This table gives calculated density, band gap and mean nearest-neighbour distance for 8 crystals of three elements. The method is r2SCANh, and the calculations were done in the unnamed code. Unlike the other columns, the mean atomic mass needs no calculation. The formula fixes it.

| crystal | structure | mean atomic mass (u) | density (g/cm³) | band gap (eV) | mean nearest-neighbour distance (Å) |
|---|---|---|---|---|---|
| GeSnSe4 | I-4 | 84.5 | 4.6 | 2.46 | 2.39 |
| Nb6PbO16 | Amm2 | 44.4 | 5.7 | 2.87 | 1.96 |
| BaNb6O16 | Amm2 | 41.3 | 5.2 | 2.91 | 1.96 |
| SrNb6O16 | Amm2 | 39.2 | 5.1 | 3.01 | 1.96 |
| GdGa3O6 | R3 | 46.2 | 7.2 | 4.45 | 1.96 |
| MgWO4 | P2/c | 45.4 | 6.9 | 4.70 | 1.86 |
| Gd3GaO6 | R3 | 63.7 | 7.9 | 5.21 | 2.09 |
| GdGaO3 | R3c | 55.0 | 8.2 | 5.66 | 2.01 |

The band gap mostly follows the density. A higher density usually comes with a larger band gap. Nb6PbO16 and SrNb6O16 go against this. Although Nb6PbO16 has the higher density of the two (5.7 g/cm³ and 5.1 g/cm³), its band gap of 2.87 eV is smaller than the 3.01 eV of SrNb6O16. Of the crystals listed, 3 contain gadolinium. Their mean band gap is 5.11 eV, while the remaining crystals average 3.19 eV.